### Maximum zone-centre phonon frequency without LO shift, density and volume per atom of crystals of space group Pmn2_1

We calculated the maximum zone-centre phonon frequency without LO shift, density and volume per atom of 8 crystals of space group Pmn2_1. The method was PBE+D3(BJ). The calculations ran in VASP. The mean atomic mass comes from the formula alone. No calculation was needed for it.

```
crystal     max. phonon at Γ, no LO shift (cm⁻¹)  density (g/cm³)  mean atomic mass (u)  volume per atom (Å³)
AlHO2                                       2339             3.52                    15                   7.1
SnO                                          463             6.03                    67                  18.5
Sb2AsBr2Cl                                   219             5.15                    86                  27.6
Sb2S2IBr                                     313             5.19                    86                  27.4
W2TeS3                                       412             8.54                    99                  19.2
W2Se3S                                       392             9.15                   106                  19.3
BiSbS2I2                                     312             6.12                   108                  29.3
Sb4Te3Se3                                    197             6.37                   111                  28.8
```

The highest density in the table belongs to W2Se3S, at 9.15 g/cm³. The lowest belongs to AlHO2, at 3.52 g/cm³. Crystals with a higher mean atomic mass mostly have a higher density as well. The tendency does not hold for BiSbS2I2 and W2TeS3. The mean atomic mass of BiSbS2I2 is 108 u, that of W2TeS3 is 99 u. The density of BiSbS2I2 is 6.12 g/cm³, that of W2TeS3 is 8.54 g/cm³, so it is lower for BiSbS2I2. BiSbS2I2 has the heavier atoms. Still, it is the less dense of the two. Its atoms take up more room, 29.3 Å³ per atom against 19.2 Å³ for W2TeS3. Density is mean atomic mass over volume per atom, so this explains the result.